**Degree of spin polarisation near the Fermi level and maximum atomic spin moment across crystals of space group P-62m**

For 6 crystals of space group P-62m we have calculated the degree of spin polarisation near the Fermi level and maximum atomic spin moment with r2SCAN, and the runs were done in the unnamed code. The results are tabulated below. No calculation was needed for the mean atomic mass, which is fixed by the formula.

| crystal | degree of spin polarisation (%) | mean atomic mass (u) | max. spin moment of an atom (μB) |
|---|---|---|---|
| VO | 83.8 | 33.5 | 1.054 |
| Fe6Ge2B | 69.2 | 54.6 | 2.558 |
| Fe6Ge2C | 44.2 | 54.7 | 2.489 |
| AlFe6Ge2 | 52.3 | 56.4 | 2.760 |
| TiTlNi | 24.4 | 103.6 | 0.412 |
| FeReAs | 8.5 | 105.7 | 1.525 |

Taken across the table, the crystals with the higher degree of spin polarisation near the Fermi level mostly show the lower mean atomic mass. AlFe6Ge2 goes against this: its degree of spin polarisation near the Fermi level is higher than that of Fe6Ge2C (52.3 % against 44.2 %), yet its mean atomic mass is higher (56.4 u against 54.7 u). For degree of spin polarisation near the Fermi level, the extremes are VO at 83.8 % and FeReAs at 8.5 %, the former being the highest and the latter the lowest in the set.